### Crystals of 5 elements: effective electron mass, band gap, formation energy and effective hole mass

Below are the effective electron mass, band gap, formation energy and effective hole mass of 16 crystals of 5 elements. They were calculated with VASP, using PBE. Calculated band gaps at the PBE level are usually smaller than those measured. Whether each of these crystals can actually be made was not shown by the calculations. Some of them exist only on paper.

```
crystal        structure  electron mass (mₑ)  band gap (eV)  formation energy (eV/atom)  hole mass (mₑ)
Al3GaSbAs2P           Cm               0.112            0.5                     −0.3690             0.2
Zn2Cd2HgSe3S2         Cm               0.060            0.4                     −0.5694             0.2
YTaSiGeO8          I-4m2               1.809            3.4                     −2.6561             2.6
NaLiSi2Ge2N6          Cm               0.357            3.3                     −0.6447             1.6
Cs2CdPbBr5Cl      P4/mmm               0.321            1.5                     −1.3772             0.3
Hf2Si4GeSnO16      P-4m2               0.458            1.4                     −2.5503             2.2
Al4Ga2InAs6P          Cm               0.073            0.9                     −0.4121             0.2
Ge8Sn4Te8SeS3       P3m1               0.323            0.5                     −0.1893             0.2
AlGa4Sb2AsP2          Cm               0.043            0.3                     −0.2848             0.1
CsRbCa2Y2Te6        Amm2               0.846            1.4                     −1.3294             0.9
Cs2SnI3BrCl2          Cm               0.383            0.7                     −1.2560             0.8
Zr2PdPtSiGe         Pmm2               0.801            0.8                     −0.8978             0.5
AlInBAs2P         C222_1               0.126            0.5                     −0.0587             0.2
LiYZrHfO6            I-4               1.235            3.9                     −3.1641             1.2
ZnBeCd3Te4Se        C222               0.091            0.9                     −0.4424             0.2
Zn3CdTe2SeS         Pmm2               0.082            0.7                     −0.5474             0.2
```

Effective hole mass and formation energy tended to move in opposite directions: where the effective hole mass was larger, the formation energy was mostly lower. Against this tendency, the formation energy of NaLiSi2Ge2N6 (−0.6447 eV/atom) was higher than that of Cs2CdPbBr5Cl (−1.3772 eV/atom), even though its effective hole mass was larger (1.6 mₑ against 0.3 mₑ). Hf2Si4GeSnO16 also departed from the tendency when compared with LiYZrHfO6. Its effective hole mass was larger (2.2 mₑ against 1.2 mₑ), but its formation energy was higher (−2.5503 eV/atom against −3.1641 eV/atom). AlInBAs2P had the highest formation energy in the table (−0.0587 eV/atom), and LiYZrHfO6 had the lowest formation energy (−3.1641 eV/atom).